### Table of outward shift of the neighbours, maximum shift of a host atom and density of states near the Fermi level for sulfur vacancies

Here we collect the outward shift of the neighbours, maximum shift of a host atom and density of states near the Fermi level of 12 sulfur vacancies. The values come from calculations with PBE+D3(BJ), run in GPAW 26.7.0.

| crystal | crystal structure | defect | mean outward shift of neighbours (Å) | max. shift of a host atom (Å) | DOS within 0.4 eV of the Fermi level (states/eV per atom) |
|---|---|---|---|---|---|
| ZrTaS4 | P2/m | S vacancy (next to 1 Ta and 2 Zr), cell of 23 atoms | 0.30 | 0.413 | 0.46 |
| TiS2 | CdI2 type | S vacancy, cell of 26 atoms | 0.29 | 0.292 | 0.35 |
| ZrTiSe2S2 | P-3m1 | S vacancy, cell of 23 atoms | 0.26 | 0.269 | 0.40 |
| TiMoS4 | P-6m2 | S vacancy (next to 3 Ti), cell of 23 atoms | 0.22 | 0.576 | 0.27 |
| TaSeS | P6_3mc | S vacancy, cell of 23 atoms | 0.21 | 0.402 | 0.50 |
| VWS4 | P-6m2 | S vacancy (next to 3 V), cell of 23 atoms | 0.19 | 0.516 | 0.25 |
| TaWS4 | P-6m2 | S vacancy (next to 3 Ta), cell of 23 atoms | 0.14 | 0.299 | 0.25 |
| TaNbW2S8 | Imm2 | S vacancy (site 2 of 4), cell of 23 atoms | 0.13 | 0.289 | 0.25 |
| TaW3SeS7 | P3m1 | S vacancy (site 2 of 7), cell of 35 atoms | -0.02 | 0.038 | 0.20 |
| TaWSe2S2 | P3m1 | S vacancy (next to 3 W), cell of 23 atoms | -0.04 | 0.043 | 0.41 |
| ReMo3S8 | Pmm2 | S vacancy (site 2 of 4), cell of 23 atoms | -0.05 | 0.149 | 0.19 |
| NbWMo2S8 | Pmm2 | S vacancy (site 4 of 4), cell of 23 atoms | -0.05 | 0.092 | 0.24 |

A mean outward shift of the neighbours of 0.26 Å holds for the 3 crystals that contain titanium. The other crystals have a mean outward shift of the neighbours of 0.09 Å. The density of states near the Fermi level tends to follow the outward shift of the neighbours. When the outward shift of the neighbours is larger, the density of states near the Fermi level is mostly higher. The S vacancy in VWS4 and the S vacancy in TaWSe2S2 break the pattern. The outward shift of the neighbours is 0.19 Å for the S vacancy in VWS4 and -0.04 Å for the S vacancy in TaWSe2S2. The density of states near the Fermi level is 0.25 states/eV per atom for the S vacancy in VWS4 and 0.41 states/eV per atom for the S vacancy in TaWSe2S2, so that of the S vacancy in VWS4 is lower. The S vacancy in TiS2 and the S vacancy in TaSeS are another exception. The S vacancy in TiS2 has the larger outward shift of the neighbours, with 0.29 Å against 0.21 Å. Yet its density of states near the Fermi level is lower than that of the S vacancy in TaSeS, with 0.35 states/eV per atom against 0.50 states/eV per atom.